We calculated the mean nearest-neighbour distance and minimum direct gap of 9 crystals of space group Imma with PBEsol, using VASP 6.6.1, and collect the results in the table below.

| crystal | mean nearest-neighbour distance (Å) | minimum direct gap (eV) |
|---|---|---|
| YAlS3 | 2.45 | 1.2 |
| Si2Ge | 2.37 | 0.8 |
| MgIn2O4 | 2.09 | 1.4 |
| AlBiO3 | 2.01 | 1.7 |
| MgGa2O4 | 1.91 | 2.6 |
| YAlSe3 | 2.59 | 0.6 |
| MgF2 | 1.91 | 6.6 |
| InGaZnO4 | 2.02 | 1.6 |
| SiGe2 | 2.41 | 0.3 |

- In general, the mean nearest-neighbour distance decreases as the minimum direct gap increases, so that a larger minimum direct gap mostly goes with a smaller mean nearest-neighbour distance.
- Comparing YAlS3 and Si2Ge shows a deviation from this behaviour, since YAlS3 combines a larger minimum direct gap (1.2 eV against 0.8 eV) with a mean nearest-neighbour distance that is larger (2.45 Å against 2.37 Å).
- Separating the 3 crystals that contain magnesium from the rest gives mean values of the minimum direct gap of 3.5 eV and 1.0 eV, respectively.